Calculated volume per atom and density of crystals of three elements

For 18 crystals of three elements, the volume per atom and density were calculated with r2SCAN using VASP, and the results are collected below. The mean atomic mass was obtained from the formula of each crystal, not calculated.

```
crystal          structure  volume per atom (Å³)  mean atomic mass (u)  density (g/cm³)
Mg2SiO4               Pbam                 8.757                  20.1             3.81
Zn3CoF8               C2/m                11.584                  33.9             4.86
CaNbO3                R-3c                12.389                  36.2             4.85
Ge3SnO8               C2/m                10.006                  38.7             6.43
BaLiF3    cubic perovskite                12.559                  40.3             5.32
CdCu4O5              I-4m2                12.065                  44.7             6.15
SrMoO3              I4/mcm                12.581                  46.3             6.11
CdSeO3                R-3c                14.505                  47.9             5.48
BaTiS3            P6_3/mmc                23.251                  56.3             4.02
Hf3SnO8              Pm-3m                10.717                  65.2            10.10
Ca3SnSe4             Pm-3m                26.538                  69.4             4.34
CaAgGe               P-62m                21.453                  73.5             5.69
Si2Ge3Pb            Pmn2_1                24.270                  80.2             5.49
Ta2Al3Co              R-3m                14.524                  83.6             9.56
ZnWSe4                Pnc2                21.711                  94.2             7.20
Mg4Au3Rh             Im-3m                16.620                  98.9             9.88
Hg2GeSe4               I-4                27.247                 112.8             6.88
Pt6PbSb             P4/mmm                16.909                 187.4            18.41
```

Across the table, a higher mean atomic mass and a higher density generally occur together. Compared with Ge3SnO8, Ca3SnSe4 has a higher mean atomic mass (69.4 u versus 38.7 u) and yet a lower density (4.34 g/cm³ versus 6.43 g/cm³). Ca3SnSe4 is less dense than Ge3SnO8 even though its atoms are heavier. The reason is that they take up more room, with a volume per atom of 26.538 Å³ against 10.006 Å³. The comparison of BaTiS3 with BaLiF3 also runs against the tendency. BaTiS3 has a higher mean atomic mass, 56.3 u compared with 40.3 u, while its density, 4.02 g/cm³, is lower than that of BaLiF3, 5.32 g/cm³. Density is mean atomic mass over volume per atom, so the heavier atoms of BaTiS3 are more than offset by their larger volume per atom (23.251 Å³ against 12.559 Å³). For this reason BaTiS3 is less dense than BaLiF3. The density is highest for Pt6PbSb, at 18.41 g/cm³, and lowest for Mg2SiO4, at 3.81 g/cm³.